**Calculated band gaps for crystals of three elements**

For 11 crystals of three elements, the table gives the band gaps calculated with LAK in VASP 6.6.1. All calculations start from structures relaxed with rev-vdW-DF2. The column for mean atomic mass is derived from the formula alone.

\begin{tabular}{lrrr}
\hline
crystal & structure & band gap (eV) & mean atomic mass (u) \\
\hline
ScBN2 & Pmm2 & 0.592 & 21 \\
B2SbN & P3m1 & 0.000 & 39 \\
MoTeO6 & Pmn2\_1 & 0.000 & 40 \\
MgSn2O3 & P4/nmm & 1.445 & 52 \\
TiPtS4 & P2/m & 0.790 & 62 \\
Ge2SeS & P2\_1/m & 1.241 & 64 \\
Sc2Ge2Se5 & P-3m1 & 1.162 & 70 \\
Cd3Sn5S8 & Fmm2 & 0.177 & 74 \\
WMo3Te8 & Imm2 & 0.883 & 124 \\
TaFeTe4 & P2/m & 0.000 & 125 \\
TaRuTe4 & P2/m & 0.000 & 132 \\
\hline
\end{tabular}

A mean band gap of 0.221 eV is found for the 4 crystals that contain tellurium, against 0.772 eV for the others. There is no clear link between band gap and mean atomic mass among these crystals.